**Lattice parameter a, density of states near the Fermi level and formation energy of crystals of space group P3m1 that contain carbon**

This table reports calculated lattice parameter a, density of states near the Fermi level and formation energy for 7 crystals of space group P3m1 that contain carbon. The calculations used r2SCAN in the unnamed plane-wave code.

| crystal | a (Å) | DOS within 0.2 eV of the Fermi level (states/eV per atom) | formation energy (eV/atom) |
|---|---|---|---|
| Si5C3 | 3.196 | 0.17 | 0.09 |
| HfCrCN | 2.912 | 0.41 | -0.42 |
| Ge3Pb2C | 4.061 | 0.18 | 0.56 |
| TiTa2VC2 | 3.042 | 0.57 | -0.65 |
| Nb2MoCN2 | 3.111 | 0.51 | -0.69 |
| WSi2C3 | 3.095 | 0.24 | 0.06 |
| TaWSi2C4 | 3.167 | 0.36 | 0.05 |

The data show a tendency for the formation energy to be lower in crystals whose density of states near the Fermi level is higher. Ge3Pb2C and Si5C3 depart from this tendency. Ge3Pb2C has the higher density of states near the Fermi level (0.18 states/eV per atom against 0.17 states/eV per atom), yet its formation energy (0.56 eV/atom) is higher than that of Si5C3 (0.09 eV/atom). With 0.57 states/eV per atom, TiTa2VC2 shows the highest density of states near the Fermi level of the crystals listed, whereas Si5C3 shows the lowest density of states near the Fermi level, 0.17 states/eV per atom.